### Calculated effective hole masses of crystals that contain oxygen

Listed here are 10 crystals that contain oxygen with their effective hole masses. The values were calculated with r2SCAN, using VASP. The crystal structures had previously been relaxed with PBEsol. Mean atomic masses are derived from the formulae, not from the calculations.

```
crystal    structure  mean atomic mass (u)  hole mass (mₑ)
Li5PO          F-43m                    12             0.4
TiSnPb2O6       Pmm2                    68             0.6
SrTi2GeO6       P4mm                    35             0.7
TaPb2PO6        Amm2                    72             0.8
SiSn3O8         Immm                    43             1.4
NbInO4          Cmmm                    45             1.9
Li2NbBiO6         R3                    41             2.0
TaSbO5          Amm2                    55             2.0
TaVO5         P2_1/m                    45             2.5
MgCr2O4       spinel                    27             2.7
```

Within this set, knowing the effective hole mass of a crystal says little about its mean atomic mass. The effective hole mass is largest for MgCr2O4 and smallest for Li5PO, the two values being 2.7 mₑ and 0.4 mₑ.